# Nitrogen-doped crystals that contain oxygen: substitution energy, distance to the site's neighbours and change in volume per atom

For 11 nitrogen-doped crystals that contain oxygen, the table gives substitution energy, distance to the site's neighbours and change in volume per atom as calculated with MACE-MPA-0 in MACE 0.3.16.

```
crystal     crystal structure                     defect  substitution energy (eV)  mean distance to neighbours (Å)  change in volume (%)
MgZn5O6                  P3m1  N-doped, cell of 48 atoms                      5.34                             1.98                 0.339
SiO2                       P1  N-doped, cell of 24 atoms                      5.06                             1.65                 0.077
La2MgHfO6              P2_1/c  N-doped, cell of 40 atoms                      4.89                             2.11                 0.443
NbAlO4                   Pbcn  N-doped, cell of 48 atoms                      4.77                             2.01                 0.507
La2O3                   P-3m1  N-doped, cell of 30 atoms                      4.66                             2.73                 0.823
Mg2ZnCdO4              P4/mmm  N-doped, cell of 32 atoms                      4.47                             2.19                -0.476
HfTi3O8                    Cm  N-doped, cell of 36 atoms                      4.28                             1.97                -0.060
La2TaNbO8                  C2  N-doped, cell of 24 atoms                      4.22                             1.94                 1.517
Ba2LaCu3O7               Pmmm  N-doped, cell of 26 atoms                      4.15                             1.88                 0.256
CuO                  P4_2/mmc  N-doped, cell of 32 atoms                      2.87                             1.90                -0.677
BaTi2As2O              P4/mmm  N-doped, cell of 24 atoms                      2.37                             2.01                -0.600
```

The change in volume per atom does not follow the distance to the site's neighbours in any clear way here. The distance to the site's neighbours hardly differs between N-doped Ba2LaCu3O7 (1.88 Å) and N-doped CuO (1.90 Å), while the change in volume per atom does (0.256 % against -0.677 %).

Only neutral defects are considered, and atoms added or removed are exchanged with the pure elements.